The table below lists the refractive index at 193 nm and median optical transition energy of 10 crystals that contain oxygen, calculated with r2SCAN (shifted to the RS-DDH gap) in VASP. The mean atomic mass column is taken from the formula rather than from the calculations.

```
crystal                    refractive index at 193 nm  mean atomic mass (u)  median optical transition energy (eV)
PbTiO3 (cubic perovskite)                        2.61                 60.61                                  6.428
PbZrO3 (cubic perovskite)                        2.75                 69.28                                  7.072
HfPbO3 (cubic perovskite)                        2.62                 86.74                                  7.378
SnPbO3 (cubic perovskite)                        2.07                 74.78                                  7.617
Ti2SnPbO6 (I4mm)                                 2.95                 51.76                                  7.639
PbTiO3 (P4mm)                                    3.00                 60.61                                  7.978
K2TaNbO6 (R3m)                                   2.03                 44.80                                  8.610
KNbO3 (R3m)                                      2.57                 36.00                                  8.696
KTaO3 (cubic perovskite)                         2.28                 53.61                                  9.037
SrSnO3 (Imma)                                    2.06                 50.87                                 11.280
```

The median optical transition energy and the mean atomic mass broadly move in opposite directions: crystals with a higher median optical transition energy mostly show a lower mean atomic mass. For SnPbO3 and PbTiO3 (cubic perovskite) the pattern is reversed: SnPbO3 has the higher median optical transition energy (7.617 eV vs 6.428 eV) but the higher mean atomic mass (74.78 u vs 60.61 u).